### Band gaps across crystals that contain caesium

Calculations with PW91 in GPAW gave the band gaps listed here. The table holds 19 crystals that contain caesium. Before these calculations, the structures had been relaxed with PBEsol. Mean atomic mass comes from the formula alone. No calculation is needed. Measured band gaps are usually larger than those from PW91.

```
crystal              mean atomic mass (u)  band gap (eV)
Cs2LiTe3 (Cmcm)                    109.26           0.00
Cs2CuF6 (Fm-3m)                     49.26           0.00
CsKCa2Sb2 (Pmmm)                    82.61           0.00
CsIn2Ag2As3 (P-4m2)                100.38           0.00
CsKCa2P2 (Pmmm)                     52.35           0.00
CsW2O6 (Fd-3m)                      66.29           0.00
CsBC7 (Amm2)                        25.31           0.41
Cs3Rb3Au2Ge8 (Pmm2)                101.88           0.78
Cs3AuGe4 (Pmmn)                    110.78           0.91
Cs4CuRhC4 (P-3m1)                   74.61           1.00
CsPbIBr2 (P4/mmm)                  125.36           1.28
CsRbPbCl6 (F-43m)                   70.92           1.32
Cs2S3 (Cmc2_1)                      72.40           1.38
CsGeI2Br (Pmmm)                    107.85           1.41
CsLaNb2O7 (P4/mmm)                  51.78           1.63
CsMnCl3 (R3m)                       58.84           1.72
Cs2SnCl6 (Fm-3m)                    66.36           2.55
CsRbZrCl6 (F-43m)                   58.03           3.63
CsLaCl4 (R-3m)                      68.94           4.20
```

There is no clear link between band gap and mean atomic mass in these data. Consider the 5 crystals that contain chlorine. On average their band gap is 2.68 eV. The remaining crystals average 0.63 eV.